# A table of maximum shift of a host atom and defect formation energy for point defects in crystals that contain silicon

For 7 point defects in crystals that contain silicon, the maximum shift of a host atom and defect formation energy were calculated with PET-OMat-S using UPET, and the results are collected in the following table.

```
crystal      crystal structure                                                       defect  max. shift of a host atom (Å)  defect formation energy (eV)
Co3NiSi8                  Cmmm                            Co interstitial, cell of 25 atoms                          0.089                          -0.5
CoPtSi2                 Pmn2_1                             H interstitial, cell of 33 atoms                          0.134                           0.6
Si2GeC                    Cmm2                   Ge vacancy (site 2 of 2), cell of 31 atoms                          1.747                           1.0
Si3GeSnC3                 P3m1                   Si vacancy (next to 4 C), cell of 31 atoms                          0.285                           4.4
HfTiSi3Ge                   C2                          Hf-on-Ge antisite, cell of 36 atoms                          0.179                           0.8
WMoSi4                    Cmmm                          Si-on-Mo antisite, cell of 36 atoms                          0.064                           4.8
Ni3IrSi2Ge2               I4mm  Ir-on-Ni antisite (next to 4 Ge and 2 Si), cell of 32 atoms                          0.119                           0.2
```

Comparing maximum shift of a host atom with defect formation energy across the table reveals no clear pattern. At one end of the range lies the Ge vacancy in Si2GeC, with a maximum shift of a host atom of 1.747 Å. At the other lies the Si-on-Mo antisite in WMoSi4, with 0.064 Å.